Computed surface energy and minimum direct gap in films with (11-20) faces that contain phosphorus

I ran PBE calculations in GPAW for 9 films with (11-20) faces that contain phosphorus. The table gives the resulting surface energy and minimum direct gap for each of them.

| crystal | crystal structure | film | surface energy (J/m²) | minimum direct gap (eV) |
|---|---|---|---|---|
| ZnSiP2(11-20) | P3m1 | 3.8 Å | 0.40 | 1.9 |
| Al3As2P(11-20) | P3m1 | 6.0 Å | 0.80 | 0.5 |
| Al4Bi2SbP(11-20) | P3m1 | 4.3 Å | 0.33 | 1.6 |
| AlInSbP(11-20) | P3m1 | 8.6 Å | 0.45 | 1.2 |
| In2AsP(11-20) | P3m1 | 4.3 Å | 0.38 | 1.9 |
| Pb2PF(11-20) | R-3m | 4.2 Å | 0.24 | 1.5 |
| B2PN(11-20) | P3m1 | 4.3 Å | 0.43 | 0.7 |
| Ga3As2P(11-20) | P3m1 | 7.9 Å | 0.59 | 1.4 |
| ZnGeAsP(11-20) | R3m | 8.0 Å | 0.44 | 0.5 |

As a rule, where the minimum direct gap is larger, the surface energy is lower. There are exceptions, such as ZnSiP2(11-20) and Pb2PF(11-20): ZnSiP2(11-20) has the larger minimum direct gap (1.9 eV against 1.5 eV), yet its surface energy is higher (0.40 J/m² against 0.24 J/m²).